For 13 crystals of space group I4/mmm, the elastic constant C44, band gap and longitudinal speed of sound were calculated with PBEsol using SIESTA 5.4.2, and the results are collected in the table.

| crystal | C44 (GPa) | band gap (eV) | longitudinal speed of sound (km/s) |
|---|---|---|---|
| K2MgF4 | 22.6 | 6.60 | 5.7 |
| K2Na3Cl5 | 8.1 | 4.89 | 4.3 |
| Sr2SiO4 | 75.9 | 4.21 | 6.9 |
| K2MgH4 | 16.0 | 3.33 | 5.6 |
| K2CaH4 | 13.4 | 3.21 | 5.2 |
| Li4AgCl5 | 13.5 | 2.11 | 4.6 |
| K2ZnH4 | 14.5 | 1.32 | 4.5 |
| K2CdH4 | 15.2 | 1.06 | 4.1 |
| Si | 48.3 | 0.16 | 8.1 |
| WSi2 | 207.1 | 0.00 | 7.1 |
| Al3Ag | 18.6 | 0.00 | 5.2 |
| La2P | 28.3 | 0.00 | 4.2 |
| TiAl3 | 100.7 | 0.00 | 8.3 |

Of the crystals in the table, WSi2 had the highest elastic constant C44, at 207.1 GPa, and K2Na3Cl5 the lowest elastic constant C44, at 8.1 GPa. A higher longitudinal speed of sound tended to go with a higher elastic constant C44 in this set. The tendency did not hold for K2CaH4 and La2P. Although the longitudinal speed of sound of K2CaH4 was higher (5.2 km/s, compared with 4.2 km/s), its elastic constant C44 came out lower (13.4 GPa, compared with 28.3 GPa).